## Computed mean nearest-neighbour distance and work function of selected films that contain hafnium

For each of 16 films that contain hafnium, the table records the mean nearest-neighbour distance and work function as calculated with LDA in GPAW.

| crystal | crystal structure | film | mean nearest-neighbour distance (Å) | work function (eV) |
|---|---|---|---|---|
| HfTaSi4(100) | Pmma | 7.2 Å | 2.48 | 4.60 |
| Hf3Nb2Ge10(001) | – | 9 Å, Nb at the surface | 2.60 | 4.58 |
| HfGe2(001) | – | 9 Å, Hf at the surface | 2.61 | 4.47 |
| Zr2Hf3Ge10(001) | – | 9 Å, Zr at the surface | 2.61 | 4.39 |
| HfTiSi3Ge(100) | C2 | 4.3 Å | 2.48 | 4.31 |
| HfTiGe2(010) | Amm2 | 3.8 Å | 2.64 | 4.28 |
| Hf2Cu(110) | I4/mmm | 4.4 Å | 2.55 | 4.24 |
| Lu2Hf3Ge10(001) | – | 9 Å, Lu at the surface | 2.62 | 4.08 |
| HfTaC2(11-20) | R-3m | 7.9 Å | 2.14 | 3.97 |
| HfC(110) | rock salt | 4.9 Å | 2.23 | 3.95 |
| HfTiN2(11-20) | P-6m2 | 4.5 Å | 1.99 | 3.93 |
| CaHfPt2(010) | Amm2 | 8.5 Å | 2.69 | 3.84 |
| CaHfSi2(010) | Amm2 | 10.0 Å | 2.59 | 3.82 |
| Hf2Ta3(100) | C2/m | 20.7 Å | 2.77 | 3.62 |
| Hf2V3Si10(001) | – | 10 Å, Hf at the surface | 2.47 | 3.48 |
| HfSi(100) | Pnma | 17.0 Å | 2.53 | 3.08 |

Of the crystals listed, HfTaSi4(100) has the largest work function, at 4.60 eV, and HfSi(100) the smallest, at 3.08 eV. The values give no sign of a systematic link between the work function and the mean nearest-neighbour distance. Crystals that contain germanium, 6 in number, show a mean work function of 4.35 eV, compared with 3.85 eV for the rest.